**Table of crystals of three elements with their volume per atom, band gap and density**

For 16 crystals of three elements, the table gives the volume per atom, band gap and density that r2SCAN+D3(BJ) calculations in the unnamed code yield. We take the mean atomic mass from the chemical formula. No calculation is needed for it.

| crystal | structure | volume per atom (Å³) | mean atomic mass (u) | band gap (eV) | density (g/cm³) |
|---|---|---|---|---|---|
| TiWS4 | Imma | 18.215 | 59.99 | 0.00 | 5.469 |
| TiNb4N5 | I4/mmm | 10.389 | 48.95 | 0.00 | 7.825 |
| WSiGe | Cmmm | 14.034 | 94.85 | 0.00 | 11.223 |
| TiAlCu2 | Heusler | 13.093 | 50.49 | 0.00 | 6.403 |
| Ti3GeC2 | P6_3/mmc | 12.082 | 40.04 | 0.00 | 5.503 |
| HfWS4 | P-3m1 | 19.894 | 81.76 | 0.00 | 6.825 |
| PtTeSe | P-3m1 | 22.489 | 133.88 | 0.00 | 9.886 |
| Mo2SeS3 | P3m1 | 18.494 | 61.18 | 0.49 | 5.493 |
| Sc4InN5 | C2/m | 11.497 | 36.47 | 1.10 | 5.267 |
| ScAlN2 | P4/mmm | 9.894 | 24.99 | 1.11 | 4.194 |
| MgSnO2 | Pmm2 | 16.546 | 43.75 | 1.58 | 4.391 |
| AlCuTe2 | I-42d | 26.917 | 86.43 | 1.75 | 5.332 |
| SiCN2 | Pmn2_1 | 8.868 | 17.03 | 1.97 | 3.189 |
| CaCl2O4 | Ccce | 14.167 | 25.00 | 2.91 | 2.930 |
| ZnH2O2 | P-3m1 | 7.912 | 19.88 | 3.20 | 4.172 |
| Sr2SnO4 | Cmce | 14.715 | 51.14 | 3.76 | 5.770 |

As a rule, the mean atomic mass is higher where the volume per atom is larger. TiWS4 runs against this tendency: its volume per atom is larger than that of WSiGe (18.215 Å³ against 14.034 Å³), yet its mean atomic mass is lower (59.99 u against 94.85 u). The volume per atom ranges from 7.912 Å³ for ZnH2O2 to 26.917 Å³ for AlCuTe2. The mean volume per atom is 10.162 Å³ among the 4 crystals that contain nitrogen, compared with 16.547 Å³ among the others.